**Minimum optical phonon frequency and volume per atom of crystals that contain antimony**

This table gives calculated minimum optical phonon frequency and volume per atom for 6 crystals that contain antimony. All values come from r2SCAN calculations that we run in VASP.

| crystal | structure | min. optical phonon at Γ (cm⁻¹) | volume per atom (Å³) |
|---|---|---|---|
| MgCuSb | half-Heusler | 165.88 | 19.7 |
| MnAuSb | half-Heusler | 122.37 | 22.1 |
| Zr3Ni3Sb4 | I-43d | 93.56 | 18.8 |
| Al3SbAsP | Cm | 84.76 | 24.1 |
| Th2SbN2 | I4/mmm | 62.01 | 22.8 |
| CdSb2 | Pna2_1 | 30.84 | 36.0 |

As a rule, the table shows a smaller volume per atom for crystals whose minimum optical phonon frequency is higher. Compared with Zr3Ni3Sb4, MgCuSb goes against the trend. It has a higher minimum optical phonon frequency, 165.88 cm⁻¹ instead of 93.56 cm⁻¹, and still its volume per atom of 19.7 Å³ is larger than the 18.8 Å³ of Zr3Ni3Sb4. At 165.88 cm⁻¹, the minimum optical phonon frequency of MgCuSb is the highest minimum optical phonon frequency in the table. The lowest minimum optical phonon frequency belongs to CdSb2, with 30.84 cm⁻¹.